I ran mBJ calculations in VASP 6.6.1 for 7 crystals of four elements, and the table gives the effective hole mass and band gap that came out of them. All structures come from an earlier relaxation with r2SCAN+D3(BJ).

| crystal | structure | hole mass (mₑ) | band gap (eV) |
|---|---|---|---|
| AlBPN | P-6m2 | 0.3 | 1.28 |
| GaBPN | P-6m2 | 0.4 | 1.38 |
| In8Te2Se3S3 | Cm | 0.4 | 1.25 |
| Al8Te2Se3S3 | Cm | 0.5 | 1.90 |
| Ga8Te2Se3S3 | Cm | 0.5 | 1.84 |
| Hg4TeSO8 | P2 | 0.8 | 2.13 |
| WMoSe3S | Pm | 0.9 | 1.06 |

The band gap ranges from 1.06 eV for WMoSe3S to 2.13 eV for Hg4TeSO8. If I sort the crystals by effective hole mass, the band gaps show no clear pattern along the list. For Al8Te2Se3S3 1.90 eV, Ga8Te2Se3S3 1.84 eV, In8Te2Se3S3 1.25 eV, where one element is replaced by the next heavier member of its group, the band gap goes down every time.